Crystals of space group C2/m: minimum direct gap, density and mean nearest-neighbour distance

The table below lists the minimum direct gap, density and mean nearest-neighbour distance of 10 crystals of space group C2/m, all calculated with PBEsol in the unnamed code.

| crystal | minimum direct gap (eV) | density (g/cm³) | mean nearest-neighbour distance (Å) |
|---|---|---|---|
| SrCaZn4P4 | 0.95 | 4.434 | 2.519 |
| SiSn | 0.33 | 4.569 | 2.473 |
| Na2PS3 | 2.95 | 2.131 | 2.304 |
| Sr2MgB2Se6 | 1.12 | 4.411 | 2.218 |
| Sc4Ga3N7 | 0.96 | 5.527 | 2.099 |
| BaC2 | 2.10 | 3.968 | 1.812 |
| Ca2As2O7 | 3.64 | 3.603 | 1.800 |
| SrC2 | 2.50 | 3.303 | 1.750 |
| CaC2 | 2.58 | 2.268 | 1.684 |
| MgC2 | 3.51 | 2.251 | 1.574 |

The minimum direct gap ranges from 0.33 eV for SiSn up to 3.64 eV for Ca2As2O7. There is a general tendency for the density to be lower where the minimum direct gap is larger. Ca2As2O7 and Na2PS3 are a case where the tendency fails, since Ca2As2O7 has the larger minimum direct gap (3.64 eV compared with 2.95 eV) but a density that is higher (3.603 g/cm³ compared with 2.131 g/cm³). For MgC2 3.51 eV, CaC2 2.58 eV, SrC2 2.50 eV, BaC2 2.10 eV, where one element moves down a group, each step gives a lower value of the minimum direct gap. Taking the 4 crystals that contain carbon on their own gives a mean minimum direct gap of 2.67 eV, while the rest of the table averages 1.66 eV.